# Calculated Young's modulus, formation energy and density of crystals that contain molybdenum

Using UPET and PET-OMAD-S, we calculated the Young's modulus, formation energy and density for 13 crystals that contain molybdenum, and the table shows the results.

```
crystal	structure	Young's modulus (GPa)	formation energy (eV/atom)	density (g/cm³)
TiMoC	P3m1	189.97	-0.555	7.028
TaMo5	P2/m	232.82	-0.050	11.671
Hf2WMoSi8	Cmm2	241.25	-0.460	8.183
Nb2PtIrMo4	Pm	241.82	-0.216	12.662
WMo	P4/mmm	282.44	-0.002	14.966
Zr5MoN6	P-6m2	329.63	-1.653	7.749
W2MoSi6	C222	334.27	-0.452	8.780
HfMoN2	P4/mmm	359.59	-1.107	11.848
Ti7MoN8	P2/m	379.66	-1.757	6.029
IrMo	Pmma	408.31	-0.334	16.472
TaMo2B6	R-3m	432.34	-0.464	9.210
WMo3N4	C2/m	504.42	-0.571	11.140
MoB4	Immm	527.46	-0.201	5.491
```

In this set, the Young's modulus does not follow the formation energy in any obvious way. The formation energy barely differs between Hf2WMoSi8 (-0.460 eV/atom) and TaMo2B6 (-0.464 eV/atom), but the Young's modulus clearly does, at 241.25 GPa and 432.34 GPa. No crystal in the table exceeds the Young's modulus of MoB4, at 527.46 GPa, and none falls below that of TiMoC, at 189.97 GPa.